Density, volume per atom and density of states near the Fermi level were calculated for 9 crystals of two elements with vdW-DF-cx in SIESTA 5.4.2 and are collected below. The mean atomic mass needs no calculation and is given from the formula.

<table>
<tr><th>crystal</th><th>structure</th><th>density (g/cm³)</th><th>volume per atom (Å³)</th><th>mean atomic mass (u)</th><th>DOS within 0.2 eV of the Fermi level (states/eV per atom)</th></tr>
<tr><td>HfOs</td><td>CsCl type</td><td>18.1</td><td>16.882</td><td>184</td><td>0.15</td></tr>
<tr><td>NbW</td><td>Cmme</td><td>13.8</td><td>16.630</td><td>138</td><td>0.63</td></tr>
<tr><td>ZrOs</td><td>CsCl type</td><td>13.5</td><td>17.253</td><td>141</td><td>0.21</td></tr>
<tr><td>PtGe</td><td>Pnma</td><td>13.3</td><td>16.651</td><td>134</td><td>0.25</td></tr>
<tr><td>PdTe2</td><td>CdI2 type</td><td>8.1</td><td>24.840</td><td>121</td><td>0.52</td></tr>
<tr><td>SnTe</td><td>Pnma</td><td>6.4</td><td>31.780</td><td>123</td><td>0.03</td></tr>
<tr><td>LaSb</td><td>rock salt</td><td>6.4</td><td>33.998</td><td>130</td><td>0.15</td></tr>
<tr><td>CuO</td><td>P4_2/mmc</td><td>6.1</td><td>10.851</td><td>40</td><td>0.54</td></tr>
<tr><td>Al3Cu2</td><td>P-3m1</td><td>4.6</td><td>14.915</td><td>42</td><td>0.28</td></tr>
</table>

Of all entries, LaSb has the largest volume per atom and CuO the smallest (33.998 Å³ and 10.851 Å³). Where the volume per atom is larger, the density of states near the Fermi level is mostly lower. PdTe2 vs HfOs: the volume per atom of PdTe2 is larger (24.840 Å³ vs 16.882 Å³), its density of states near the Fermi level higher (0.52 states/eV per atom vs 0.15 states/eV per atom). Contrary to the trend.